Listed below are 11 crystals of space group I4/mmm with their Debye temperature, elastic constant C44 and formation energy. All values were calculated with PBEsol, using VASP.

```
crystal     elastic Debye temperature (K)  C44 (GPa)  formation energy (eV/atom)
Zn2CdBr4F2                            211          8                       −1.26
K6SeS2                                221          9                       −1.08
SnPb2SeS2                             232         17                       −0.51
Cu2CN2                                348         18                        0.35
BaIr2P2                               292         31                       −0.90
BaCu2S2                               307         31                       −1.01
Ti2Ta3                                202         33                        0.09
Al4Pt                                 368         48                       −0.38
Ti2Ag                                 343         77                       −0.08
BePd2                                 399         78                       −0.52
YSc2GaN4                              692        129                       −1.45
```

The elastic constant C44 and the Debye temperature broadly rise together in this table. Ti2Ta3 goes against this. Its elastic constant C44 is higher than that of SnPb2SeS2 (33 GPa against 17 GPa), yet its Debye temperature is lower (202 K against 232 K).